Calculated data: Debye temperature, Poisson's ratio and volume per atom of 11 crystals of space group P-43m. Method: PET-OMat-S. Program: UPET.

```json
[
  {"crystal": "Si3P4", "elastic Debye temperature (K)": 573.8, "Poisson's ratio": 0.184, "volume per atom (Å³)": 18.8},
  {"crystal": "Zn3BeS4", "elastic Debye temperature (K)": 406.9, "Poisson's ratio": 0.275, "volume per atom (Å³)": 18.6},
  {"crystal": "ZnBe3Se4", "elastic Debye temperature (K)": 386.8, "Poisson's ratio": 0.236, "volume per atom (Å³)": 18.9},
  {"crystal": "Si3As4", "elastic Debye temperature (K)": 365.4, "Poisson's ratio": 0.208, "volume per atom (Å³)": 22.1},
  {"crystal": "NaLi7Se4", "elastic Debye temperature (K)": 341.4, "Poisson's ratio": 0.223, "volume per atom (Å³)": 19.2},
  {"crystal": "Ga4SbAs3", "elastic Debye temperature (K)": 294.2, "Poisson's ratio": 0.233, "volume per atom (Å³)": 25.4},
  {"crystal": "Si3Sb4", "elastic Debye temperature (K)": 242.8, "Poisson's ratio": 0.269, "volume per atom (Å³)": 28.6},
  {"crystal": "Li3NbS4", "elastic Debye temperature (K)": 204.3, "Poisson's ratio": 0.267, "volume per atom (Å³)": 28.2},
  {"crystal": "Mn3CdTe4", "elastic Debye temperature (K)": 164.7, "Poisson's ratio": 0.350, "volume per atom (Å³)": 33.2},
  {"crystal": "Cd4Te3S", "elastic Debye temperature (K)": 162.3, "Poisson's ratio": 0.345, "volume per atom (Å³)": 33.6},
  {"crystal": "Si3Bi4", "elastic Debye temperature (K)": 161.8, "Poisson's ratio": 0.302, "volume per atom (Å³)": 32.4}
]
```

The Poisson's ratio of Mn3CdTe4 is 0.350, the highest here. The Poisson's ratio of Si3P4 is 0.184, the lowest here. The Poisson's ratio mostly runs against the Debye temperature. A higher Debye temperature tends to mean a lower Poisson's ratio. Zn3BeS4 goes against this: its Debye temperature is higher than that of Ga4SbAs3 (406.9 K against 294.2 K), yet its Poisson's ratio is higher (0.275 against 0.233).